**Point defects in crystals that contain oxygen: change in volume per atom, distance to the site's neighbours and substitution energy**

Below are 7 point defects in crystals that contain oxygen with their change in volume per atom, distance to the site's neighbours and substitution energy, all computed at the MACE-MPA-0 level using MACE 0.3.16.

```
crystal,crystal structure,defect,change in volume (%),mean distance to neighbours (Å),substitution energy (eV)
ScGaIn2O6,R3,"Al-doped, cell of 40 atoms",-0.8,1.98,-2.728
Zr2HfSnS2O6,Fmm2,"Ti-doped, cell of 24 atoms",-2.1,1.91,1.037
Zr3HfO8,P-4m2,"Nb-doped, cell of 48 atoms",-0.5,1.93,2.053
SiCO4,C222_1,"B-doped, cell of 24 atoms",-8.0,1.48,2.643
SrTiO3,I4/mcm,"H-doped, cell of 40 atoms",0.5,2.08,3.884
MgZnO2,Pm,"H-doped, cell of 32 atoms",0.9,2.08,5.181
Ba2TiNbO6,P4/mmm,"P-doped, cell of 40 atoms",3.7,2.29,5.976
```

Crystals with a larger distance to the site's neighbours tend to have a larger change in volume per atom as well. Despite a distance to the site's neighbours of 1.98 Å, larger than the 1.93 Å of Nb-doped Zr3HfO8, Al-doped ScGaIn2O6 has a change in volume per atom of -0.8 %, which is smaller than the -0.5 % of Nb-doped Zr3HfO8. Of all entries, P-doped Ba2TiNbO6 has the largest change in volume per atom, at 3.7 %, and B-doped SiCO4 the smallest, at -8.0 %. Each defect is neutral, with its energy given for atoms exchanged with the pure elements.